# Density of states near the Fermi level, mean nearest-neighbour distance and work function of films that contain niobium

The following table covers 9 films that contain niobium. Their density of states near the Fermi level, mean nearest-neighbour distance and work function are not measured values but results of PBEsol calculations that I carried out with the unnamed plane-wave code.

| crystal | crystal structure | film | DOS within 0.2 eV of the Fermi level (states/eV per atom) | mean nearest-neighbour distance (Å) | work function (eV) |
|---|---|---|---|---|---|
| NbO(110) | – | 8 Å, Nb at the surface | 0.68 | 2.051 | 3.4 |
| Ta2Nb3Rh5(101) | – | 11 Å, Ta at the surface | 0.66 | 2.645 | 4.6 |
| Nb2Al3Cu(10-10) | P6_3/mmc | 13.3 Å | 0.52 | 2.588 | 4.3 |
| YNbN2(11-20) | P6_3/mmc | 6.3 Å | 0.52 | 2.108 | 3.1 |
| TiNb2N3(010) | Cmcm | 7.6 Å | 0.47 | 2.110 | 3.8 |
| ZrTiNbN3(11-20) | P3m1 | 9.3 Å | 0.45 | 2.078 | 3.1 |
| NbC(110) | zinc blende | 8.5 Å | 0.43 | 2.031 | 4.0 |
| Hf2TiNbC4(010) | C2/m | 6.4 Å | 0.40 | 2.077 | 3.5 |
| NbB2(10-11) | P6/mmm | 4.2 Å | 0.28 | 1.908 | 4.6 |

The work function does not follow the density of states near the Fermi level in any evident way here. The 3 crystals that contain nitrogen have a mean work function of 3.3 eV, and the others one of 4.1 eV.